The table lists the density and mean nearest-neighbour distance of 17 crystals of three elements, as calculated with r2SCAN in VASP. No calculation is involved in the mean atomic mass, which is given by the formula of each crystal.

```
crystal         structure  density (g/cm³)  mean nearest-neighbour distance (Å)  mean atomic mass (u)
SiCO4                P2_1             2.72                                 1.41                    17
TiGeO4             P6_3mc             2.25                                 1.75                    31
Sc2InN3              C2/m             5.74                                 2.25                    41
Si8PbC                R3m             3.74                                 2.25                    44
CaSnO2                R3m             4.70                                 2.17                    48
LaCrO3   cubic perovskite             6.77                                 2.10                    48
CrGe2S3              Immm             4.40                                 2.58                    49
ZnCdO2           I4_1/amd             7.53                                 2.10                    52
TaVS5              P2_1/m             3.40                                 2.19                    56
Al4CoPt            P4/mmm             6.25                                 2.48                    60
GaInP2                R3m             4.46                                 2.41                    62
Ge2SeS             P4/nmm             4.74                                 2.47                    64
HfTiN                Cmmm             9.65                                 2.13                    80
AlCuTe2             I-42d             5.24                                 2.60                    86
Hf2TaC3             P-3m1            13.29                                 2.27                    96
Au5Cl4F            I4/mmm             6.88                                 2.28                   115
ZrIrSb       half-Heusler            10.60                                 2.74                   135
```

A higher mean atomic mass is in general accompanied by a larger mean nearest-neighbour distance. An exception is formed by HfTiN and CrGe2S3: HfTiN has the higher mean atomic mass (80 u against 49 u), yet its mean nearest-neighbour distance is smaller (2.13 Å against 2.58 Å). A further exception is formed by ZnCdO2 and Sc2InN3: ZnCdO2 has the higher mean atomic mass of the two (52 u against 41 u), yet its mean nearest-neighbour distance is smaller than that of Sc2InN3 (2.10 Å against 2.25 Å). Values of mean nearest-neighbour distance extend from 1.41 Å, calculated for SiCO4, up to 2.74 Å, calculated for ZrIrSb.